This page collects calculated electron affinity, minimum direct gap and surface energy for 15 films with (001) faces. The calculations used LDA as implemented in CP2K 2026.2.

```
crystal        crystal structure    film  electron affinity (eV)  minimum direct gap (eV)  surface energy (J/m²)
KCl(001)               rock salt  12.4 Å                   1.404                    5.019                    0.2
CdCl2(001)                  Pnnm   5.8 Å                   4.940                    2.490                    0.5
NaSbO2(001)                 C2/c   8.7 Å                   3.191                    1.766                    0.6
CaMoO4(001)               I4_1/a   8.3 Å                   4.391                    3.326                    0.7
SnO2(001)                  Fd-3m  11.2 Å                   5.610                    1.119                    1.1
LaAs2(001)                P2_1/c  10.2 Å                   3.406                    0.292                    1.1
MgO(001)               rock salt  10.4 Å                   1.551                    3.991                    1.2
MgF2(001)                 rutile   6.2 Å                   2.406                    6.028                    1.3
ZrTiO4(001)                 P2/c   5.2 Å                   3.420                    2.928                    1.3
TiO2(001)               I4_1/amd   7.3 Å                   4.951                    1.887                    1.4
AlGaO3(001)                 C2/m  11.1 Å                   5.078                    1.943                    1.6
AlN(001)               rock salt   6.1 Å                   1.564                    3.634                    1.7
Al2Ge2O7(001)               C2/c   4.6 Å                   3.213                    3.485                    1.7
MgSiO3(001)                 Pnma   9.5 Å                   3.558                    3.625                    1.8
SiGeO4(001)               P2_1/c   9.3 Å                   4.902                    2.556                    2.2
```

The electron affinity varies without a clear pattern when the crystals are ordered by surface energy. The 3 crystals that contain aluminium have a mean surface energy of 1.7 J/m², the others one of 1.1 J/m². SiGeO4(001) has the highest surface energy, at 2.2 J/m². KCl(001) has the lowest, at 0.2 J/m².